This data set holds 7 crystals of two elements with their density and band gap, all calculated with HSE06 using VASP.

\begin{tabular}{lrrr}
\hline
crystal & structure & density (g/cm³) & band gap (eV) \\
\hline
SiN2 & Pa-3 & 4.3 & 6.9 \\
BeS & zinc blende & 2.4 & 4.1 \\
MgTe & P4\_2/mnm & 3.6 & 3.3 \\
PbSe & zinc blende & 5.9 & 1.1 \\
BaPb3 & Cu3Au type & 9.5 & 0.0 \\
PtMo3 & Pm-3n & 13.1 & 0.0 \\
ZrC & rock salt & 6.6 & 0.0 \\
\hline
\end{tabular}

Where the band gap was larger, the density was mostly lower. An example that did not follow was SiN2 against BeS. The band gap was 6.9 eV for SiN2 and 4.1 eV for BeS, yet the density of SiN2 (4.3 g/cm³) was higher than that of BeS (2.4 g/cm³). The highest density in the table belonged to PtMo3 (13.1 g/cm³), the lowest to BeS (2.4 g/cm³).